# Density, mean nearest-neighbour distance and density of states near the Fermi level of crystals of three elements

In this example we look at 17 crystals of three elements. For each of them the table gives the density, mean nearest-neighbour distance and density of states near the Fermi level, all calculated with r2SCAN using VASP.

| crystal | structure | density (g/cm³) | mean nearest-neighbour distance (Å) | DOS within 0.2 eV of the Fermi level (states/eV per atom) |
|---|---|---|---|---|
| Ru4SbP | P4mm | 10.104 | 2.37 | 0.81 |
| Ti2AlCu | P2_1/m | 5.089 | 2.62 | 0.69 |
| GaCd3N | Pm-3m | 7.208 | 2.49 | 0.54 |
| CoPd3Ge2 | Amm2 | 9.690 | 2.51 | 0.53 |
| Ti3Mo2N5 | I4/mmm | 6.890 | 2.12 | 0.50 |
| Y3MnO6 | P-62m | 4.094 | 2.05 | 0.49 |
| ZnInGe | half-Heusler | 6.258 | 2.79 | 0.48 |
| TiNbN2 | P4/mmm | 6.883 | 2.16 | 0.47 |
| Y2AlSi2 | Immm | 4.259 | 2.68 | 0.44 |
| CuPd2Sn | Heusler | 10.620 | 2.72 | 0.37 |
| HfW3Si5 | Cm | 10.835 | 2.56 | 0.33 |
| Ti2Ta3C5 | I4/mmm | 10.735 | 2.16 | 0.29 |
| Li2InCd | F-43m | 5.285 | 2.91 | 0.25 |
| BSbP2 | P3m1 | 4.442 | 2.10 | 0.24 |
| Al5Cu3Ag2 | Cm | 5.922 | 2.50 | 0.22 |
| MoSbP | Cmc2_1 | 7.670 | 2.51 | 0.19 |
| GeSn5C4 | Imm2 | 6.534 | 2.24 | 0.05 |

If we sort the table by density, HfW3Si5 comes out on top with 10.835 g/cm³, and Y3MnO6 sits at the bottom with 4.094 g/cm³. Knowing the density of a crystal in this table does not tell us much about its mean nearest-neighbour distance, since the two show no clear relation here.

The mean density is 5.090 g/cm³ for the 3 crystals that contain aluminium and 7.661 g/cm³ for the crystals that remain. A similar density does not guarantee a similar mean nearest-neighbour distance, as CuPd2Sn and Ti2Ta3C5 show. With 10.620 g/cm³ and 10.735 g/cm³, their density hardly differs, but the mean nearest-neighbour distance is 2.72 Å and 2.16 Å respectively.